For 9 crystals that contain niobium, the heat capacity at 300 K, linear thermal expansion coefficient at 300 K and Young's modulus were calculated with PET-OMAD-S, using UPET 0.3.1. The results are given in the table below.

```
crystal    structure  isobaric heat capacity at 300 K (J/(K·mol of atoms))  linear thermal expansion at 300 K (×10⁻⁶/K)  Young's modulus (GPa)
Ta2NbN3        P-6m2                                                  19.2                                         5.38                  485.4
Nb3Rh          Pm-3n                                                  24.3                                         7.41                  193.3
TaNbIr6        Fm-3m                                                  24.1                                         6.03                  491.1
Ba2NbAlO6      Fm-3m                                                  20.3                                         9.17                  241.6
TaNb       CsCl type                                                  24.5                                         8.47                   58.0
NaNbO3           R3c                                                  20.2                                         9.24                  136.5
Nb3V           Fm-3m                                                  24.2                                         8.90                   51.0
HfNbB4          Pmmm                                                  16.7                                         6.62                  476.2
KNbS2       P6_3/mmc                                                  22.6                                        11.08                  102.5
```

The largest linear thermal expansion coefficient at 300 K in the table belongs to KNbS2 (11.08 ×10⁻⁶/K), and the smallest belongs to Ta2NbN3 (5.38 ×10⁻⁶/K). The linear thermal expansion coefficient at 300 K and the Young's modulus mostly move in opposite directions. A crystal with a larger linear thermal expansion coefficient at 300 K usually has a lower Young's modulus. One exception: Ba2NbAlO6 has a larger linear thermal expansion coefficient at 300 K than TaNb (9.17 ×10⁻⁶/K against 8.47 ×10⁻⁶/K), while the Young's modulus of Ba2NbAlO6 is higher (241.6 GPa against 58.0 GPa).